### Calculated values: band gap and surface energy of films that contain aluminium

For 10 films that contain aluminium, the band gap and surface energy given below were calculated with PBE using VASP.

| crystal | crystal structure | film | band gap (eV) | surface energy (J/m²) |
|---|---|---|---|---|
| Al4GaN5(100) | C2/m | 16.8 Å | 0.000 | 3.85 |
| Al2CoAg(110) | P4/mmm | 8.2 Å | 0.000 | 1.39 |
| V2AlC(10-10) | P6_3/mmc | 7.6 Å | 0.000 | 3.04 |
| AlNi(11-20) | R-3m | 6.8 Å | 0.000 | 1.70 |
| AlW2N(10-10) | P6_3/mmc | 12.3 Å | 0.000 | 2.10 |
| Al2Ni(001) | Immm | 8.0 Å | 0.000 | 1.54 |
| LaMgAlAu(110) | F-43m | 10.2 Å | 0.000 | 0.80 |
| GaAlP2(11-20) | R3m | 9.7 Å | 1.056 | 0.83 |
| Ga3AlAs4(010) | Cm | 8.1 Å | 1.421 | 0.51 |
| AlGaB2N4(11-20) | P3m1 | 7.2 Å | 2.078 | 0.69 |

The surface energy is highest for Al4GaN5(100), with 3.85 J/m², and lowest for Ga3AlAs4(010), with 0.51 J/m². Where the surface energy is higher, the band gap is usually smaller. Take GaAlP2(11-20) and LaMgAlAu(110). The surface energy of GaAlP2(11-20) is higher, 0.83 J/m² against 0.80 J/m², but its band gap, 1.056 eV, is larger than that of LaMgAlAu(110), 0.000 eV.